Crystals that contain oxygen: calculated effective electron mass and minimum direct gap

This memo covers 11 crystals that contain oxygen. For each one the table gives the effective electron mass and minimum direct gap, calculated with TPSS in VASP 6.6.1. Structural relaxation was done separately, with PBE, before the calculations reported here.

```
crystal	structure	electron mass (mₑ)	minimum direct gap (eV)
ScAl3O6	P-3m1	0.40	4.2
ZrHf2GeO8	Amm2	0.70	2.6
HgSO4	F-43m	0.44	1.9
Na2PtO2	Immm	0.88	2.0
Si2P2O	Cmc2_1	0.46	1.9
ScAl2GaO6	R3	0.42	4.6
NaLaZr2O6	P4/mmm	0.59	3.5
Mg5Zn2O7	C2/m	0.29	2.8
Ba3ZrSnPbO9	Amm2	0.25	1.2
NbBiO4	Cmmm	0.56	1.4
KLaZr2O6	Pmma	0.70	3.6
```

Within this table, the minimum direct gap does not follow the effective electron mass in either direction.